Calculated maximum gap near the Fermi level, outward shift of the neighbours and defect formation energy of point defects in crystals that contain boron

The table lists the maximum gap near the Fermi level, outward shift of the neighbours and defect formation energy of 17 point defects in crystals that contain boron. All values were calculated with PBEsol in VASP.

| crystal | crystal structure | defect | max. gap near the Fermi level (eV) | mean outward shift of neighbours (Å) | defect formation energy (eV) |
|---|---|---|---|---|---|
| GaBO3 | R-3c | O vacancy, cell of 39 atoms | 3.0 | -0.11 | 6.0 |
| GaBP2 | R3m | P-on-Ga antisite, cell of 28 atoms | 0.3 | 0.03 | 1.3 |
| GaB2Sb2As | Imm2 | B-on-Ga antisite, cell of 30 atoms | 0.5 | -0.23 | 1.1 |
| AlB2Sb2As | P3m1 | Sb-on-As antisite, cell of 24 atoms | 0.3 | 0.11 | 1.4 |
| GaPbBO4 | Pnma | B vacancy, cell of 27 atoms | 2.7 | 0.34 | 10.4 |
| BC2N | Pmm2 | C-on-B antisite, cell of 32 atoms | 1.4 | -0.05 | 4.2 |
| AlBN2 | P3m1 | N-on-Al antisite, cell of 36 atoms | 1.9 | -0.10 | 6.2 |
| BPO4 | I-4 | O vacancy, cell of 29 atoms | 6.4 | -0.26 | 4.6 |
| Li3BS3 | Pnma | S vacancy (site 2 of 2), cell of 27 atoms | 1.4 | -0.18 | 3.9 |
| Ga2B3N5 | Cm | N vacancy (site 2 of 5), cell of 29 atoms | 1.5 | 0.14 | 2.9 |
| AlB3P4 | P-4m2 | P vacancy (next to 2 B), cell of 31 atoms | 0.5 | 0.39 | 2.8 |
| Ga3B4As7 | R3m | Ga-on-B antisite (site 3 of 4), cell of 42 atoms | 0.3 | 0.25 | -0.9 |
| LiBO2 | P2_1/c | Li vacancy, cell of 31 atoms | 5.5 | 0.11 | 5.4 |
| B2Te5 | I4/m | B vacancy, cell of 27 atoms | 0.5 | 0.11 | 1.2 |
| NaMgBO3 | C2/c | O vacancy (5-fold site), cell of 35 atoms | 2.7 | -0.18 | 6.4 |
| Al2GaB3N6 | P31m | Ga-on-Al antisite, cell of 36 atoms | 3.8 | 0.04 | 1.9 |
| KBe2BO3F2 | R32 | F vacancy, cell of 35 atoms | 4.7 | 0.07 | 6.7 |

In most cases, a higher defect formation energy goes with a larger maximum gap near the Fermi level. There may be exceptions. The trend does not hold for the B vacancy in GaPbBO4 and the O vacancy in BPO4. The B vacancy in GaPbBO4 has a defect formation energy of 10.4 eV and the O vacancy in BPO4 one of 4.6 eV. Still, the maximum gap near the Fermi level of the B vacancy in GaPbBO4 is smaller: 2.7 eV against 6.4 eV. Each defect is neutral. Its energy is for atoms taken from or given to the pure elements.